We calculate the mean nearest-neighbour distance and density of 13 crystals that contain arsenic with SCAN, using VASP, and collect the values in the table below. Unlike the other columns, the mean atomic mass requires no calculation beyond the formula.

```
crystal             mean nearest-neighbour distance (Å)  mean atomic mass (u)  density (g/cm³)
BaCaAsI (Pmm2)                                    2.980                    95              3.3
AlIn6Sb3As4 (R3m)                                 2.658                    99              5.4
GaAlAs2 (P4/mmm)                                  2.643                    62              5.5
NbAs (I4_1md)                                     2.618                    84              8.0
InAsS2 (P-6m2)                                    2.601                    63              4.6
AlInSbAs (Pmm2)                                   2.583                    85              4.9
Al4Sb3As (I-42m)                                  2.554                    69              4.1
AlIn2As3 (I-4m2)                                  2.550                    80              5.1
Al2SbAs (P3m1)                                    2.519                    63              4.0
Ag3AsSe3 (R3c)                                    2.480                    91              6.4
BAs (zinc blende)                                 2.069                    43              5.2
Mg2Sb3AsO12 (Cmm2)                                1.932                    38              5.9
Li2SbAsO6 (R-3)                                   1.897                    31              4.9
```

The highest density belongs to NbAs (8.0 g/cm³), the lowest to BaCaAsI (3.3 g/cm³). Across these crystals, knowing the mean nearest-neighbour distance tells little about the density. The mean nearest-neighbour distance hardly separates AlIn6Sb3As4 (2.658 Å) from NbAs (2.618 Å), while the density does: 5.4 g/cm³ against 8.0 g/cm³. Calculations of this kind do not show whether all of these crystals can be made, and some of them exist only on paper.